Below are 19 crystals that contain zirconium with their densities of states near the Fermi level. The values come from calculations with PBE, run in CP2K. The structures were relaxed with PBE+D3(BJ) before these calculations. The mean atomic mass was not calculated with the other values. It is taken from the formula.

```
crystal            DOS within 0.2 eV of the Fermi level (states/eV per atom)  mean atomic mass (u)
ZrSnS4 (C2/m)                                                           0.10                  56.4
ZrSe3 (P2_1/m)                                                          0.11                  82.0
ZrHfPtSe6 (P3m1)                                                        0.12                 104.3
ZrHfSe6 (Pm)                                                            0.13                  92.9
ZrPt2Se6 (P-3m1)                                                        0.15                 106.1
ZrPtTe2Se2 (Pm)                                                         0.15                 116.6
ZrPtSe3S (P3m1)                                                         0.15                  92.5
ZrHfTe2Se2 (Pm)                                                         0.20                 113.8
Zr2TeSeS2 (P3m1)                                                        0.24                  75.5
LiZr3Se6 (P-3m1)                                                        0.28                  75.4
Zr2Te3Se (P3m1)                                                         0.30                 107.4
ZrTe2 (CdI2 type)                                                       0.33                 115.5
BaZrTe6 (Amm2)                                                          0.40                 124.3
ZrTiTe4 (P-3m1)                                                         0.40                 108.2
ZrTeSe (P-6m2)                                                          0.42                  99.3
ZrVS4 (P2/m)                                                            0.48                  45.1
ZrHfVTe6 (Cm)                                                           0.55                 120.7
ZrWTe2S2 (P-6m2)                                                        0.55                  99.1
ZrReSe4 (P-6m2)                                                         0.61                  98.9
```

Sorting these crystals by mean atomic mass gives no clear order in density of states near the Fermi level. The mean atomic mass of ZrPt2Se6 (106.1 u) is close to that of ZrTiTe4 (108.2 u). The density of states near the Fermi level, though, is 0.15 states/eV per atom for ZrPt2Se6 and 0.40 states/eV per atom for ZrTiTe4.